For 8 gold-doped crystals we calculated the density of states near the Fermi level, change in volume per atom, distance to the site's neighbours and substitution energy with PBE in VASP, and the results are in the table below.

| crystal | crystal structure | defect | DOS within 0.4 eV of the Fermi level (states/eV per atom) | change in volume (%) | mean distance to neighbours (Å) | substitution energy (eV) |
|---|---|---|---|---|---|---|
| NiSi2 | fluorite | Au-doped, cell of 24 atoms | 0.323 | 4.75 | 2.5312 | 2.4 |
| Al2NiCu2Ag | P4mm | Au-doped, cell of 24 atoms | 0.291 | 2.48 | 2.6678 | 0.4 |
| Cu | fcc | Au-doped, cell of 27 atoms | 0.294 | 2.08 | 2.6321 | 0.0 |
| PdPb2 | I4/mcm | Au-doped, cell of 24 atoms | 0.472 | 1.42 | 3.0667 | 0.4 |
| ZrRuP | P-62m | Au-doped, cell of 27 atoms | 0.529 | 1.21 | 2.8386 | 1.4 |
| Ru | fcc | Au-doped, cell of 27 atoms | 1.058 | 0.96 | 2.7610 | 0.6 |
| SrZnPdSi2 | I-4m2 | Au-doped, cell of 25 atoms | 0.345 | 0.74 | 2.5422 | -0.4 |
| Al3Rh | P4/mmm | Au-doped, cell of 32 atoms | 0.406 | 0.72 | 2.7386 | 1.4 |

There is a rough trend that the distance to the site's neighbours is larger where the density of states near the Fermi level is higher. Au-doped NiSi2 and Au-doped Al2NiCu2Ag do not follow this. The density of states near the Fermi level of Au-doped NiSi2 is higher (0.323 states/eV per atom versus 0.291 states/eV per atom), but its distance to the site's neighbours of 2.5312 Å is smaller than the 2.6678 Å of Au-doped Al2NiCu2Ag. Of all crystals in the table, Au-doped Ru has the highest density of states near the Fermi level (1.058 states/eV per atom) and Au-doped Al2NiCu2Ag the lowest density of states near the Fermi level (0.291 states/eV per atom).

The defect energies refer to neutral defects, with atoms taken from or given to the pure elements.